Calculations with PBEsol in the unnamed code were carried out for 14 films that contain germanium. The table gives the resulting mean nearest-neighbour distance, surface energy and density of states near the Fermi level.

```
crystal             crystal structure    film  mean nearest-neighbour distance (Å)  surface energy (J/m²)  DOS within 0.2 eV of the Fermi level (states/eV per atom)
PdRuGe2(100)                     P2_1  14.5 Å                               2.5029                    1.1                                                       0.31
GePb2C(11-20)                     R3m   6.1 Å                               2.1842                   −0.1                                                       0.32
Ni6Ge2P(10-10)                  P-62m  15.9 Å                               2.2685                    1.9                                                       0.36
NiPtSiGe(010)                  P2_1/m   3.5 Å                               2.2702                    1.3                                                       0.40
CdGeAsP(11-20)                    R3m   6.1 Å                               2.4110                    0.4                                                       0.51
LaPt2SiGe(010)                   Pmm2  15.1 Å                               2.5810                    1.2                                                       0.51
ScZrGa2Ge2(010)                  Amm2   7.7 Å                               2.7338                    1.4                                                       0.52
Pt2SiGe(010)                   P2_1/m   3.6 Å                               2.4207                    1.1                                                       0.63
TaGe2(0001)                    P6_222   4.5 Å                               2.6274                    1.8                                                       0.65
TiVSi2Ge2(110)                   F222  10.3 Å                               2.4954                    2.2                                                       0.67
CoGe(010)                        C2/m   9.3 Å                               2.3379                    1.8                                                       0.84
Zr3Ti3SiGe2(10-10)              P-62m  12.1 Å                               2.6377                    2.3                                                       0.90
NbCo6Ge6(10-11)                P6/mmm   3.7 Å                               2.3026                    1.8                                                       0.91
CoRuSiGe(100)                    P2_1   4.6 Å                               2.3469                    2.3                                                       0.96
```

On the whole, the density of states near the Fermi level is higher where the surface energy is higher, though the tendency is not strict. Comparing Ni6Ge2P(10-10) with Pt2SiGe(010) gives a counterexample. The surface energy is higher for Ni6Ge2P(10-10) (1.9 J/m² against 1.1 J/m²), while the density of states near the Fermi level is lower (0.36 states/eV per atom against 0.63 states/eV per atom).